The table below lists the Young's modulus and longitudinal speed of sound of 13 crystals of three elements, calculated with PET-OMAD-S in UPET.

| crystal | structure | Young's modulus (GPa) | longitudinal speed of sound (km/s) |
|---|---|---|---|
| NaHF2 | I4/mcm | 48.9 | 4.9 |
| TaNbSb4 | P2/m | 168.2 | 4.5 |
| TaNbAl10 | R-3 | 193.7 | 6.7 |
| SrAs2S6 | P-31m | 45.4 | 4.6 |
| Ba3SrTe4 | Pm-3m | 43.2 | 3.3 |
| TiSnS4 | Imma | 65.3 | 4.5 |
| Zn7Se6S | Imm2 | 75.5 | 4.4 |
| Cu2IN | C2 | 34.7 | 4.0 |
| Zn2SO | P-4m2 | 95.8 | 5.5 |
| WSb2O6 | Aea2 | 95.8 | 4.2 |
| Ba2PI | R-3m | 34.6 | 3.1 |
| Mg2Pd3O8 | P6_3mc | 139.3 | 5.9 |
| WMo2O9 | P-3m1 | 299.0 | 8.5 |

On the whole, the longitudinal speed of sound is higher where the Young's modulus is higher. Compare WSb2O6 with SrAs2S6: WSb2O6 has the higher Young's modulus (95.8 GPa against 45.4 GPa) but the lower longitudinal speed of sound (4.2 km/s against 4.6 km/s). Of the crystals in the table, 4 contain oxygen. Their mean longitudinal speed of sound is 6.0 km/s, whereas that of the rest is 4.4 km/s. The highest longitudinal speed of sound here is that of WMo2O9, 8.5 km/s, and the lowest is found for Ba2PI, 3.1 km/s.